**Table of band gaps for crystals of space group I-42m that contain oxygen**

Calculations with PBEsol in GPAW give the band gaps of the 14 crystals of space group I-42m that contain oxygen listed below. The mean atomic mass is not a calculated result. It follows directly from the formula.

| crystal | band gap (eV) | mean atomic mass (u) |
|---|---|---|
| Li2MnSiO4 | 1.75 | 20.11 |
| Li2FeSiO4 | 0.16 | 20.23 |
| Cu2SiO4 | 0.00 | 31.31 |
| K3TaO8 | 3.23 | 35.52 |
| SrCaZr2O6 | 3.76 | 40.61 |
| LaYTi2O6 | 0.00 | 41.95 |
| AgIO4 | 0.00 | 49.79 |
| NaHf2FeO6 | 0.28 | 53.18 |
| Y2ZrPbO6 | 2.30 | 57.22 |
| NaHf2SbO6 | 1.84 | 59.77 |
| CsLaSn2O6 | 1.01 | 60.52 |
| SrSn2PbO6 | 1.53 | 62.82 |
| SrCaPb2O6 | 0.26 | 63.81 |
| NaHf2BiO6 | 2.36 | 68.49 |

Nearly the same mean atomic mass does not mean the same band gap, as Li2MnSiO4 (20.11 u, 1.75 eV) and Li2FeSiO4 (20.23 u, 0.16 eV) show. The band gap does not follow the mean atomic mass in any clear way within this set. Some of the crystals listed exist only on paper. The calculations do not tell which of them can be made.